Table lists 8 crystals that contain tellurium with band gaps, calculated with TASK in VASP. Structures relaxed beforehand with r2SCAN+rVV10. Mean atomic mass: taken from the formula, not computed.

```
crystal            band gap (eV)  mean atomic mass (u)
ReWTe4 (P-6m2)              0.00                 146.7
ReWTe4 (P-3m1)              0.00                 146.7
WTe2 (P6_3/mmc)             1.14                 146.3
GeBi2Te4 (R-3m)             1.09                 143.0
Bi2Te2S (R-3m)              1.08                 141.0
Re2Te2SeS (P3m1)            0.00                 123.1
ScGe2BiTe5 (P3m1)           0.76                 115.2
Sn2TeSe (Pmn2_1)            0.96                 111.0
```

The table gives no clear link between mean atomic mass and band gap. Crystals that contain rhenium: 3, mean band gap 0.00 eV. All others: mean 1.01 eV.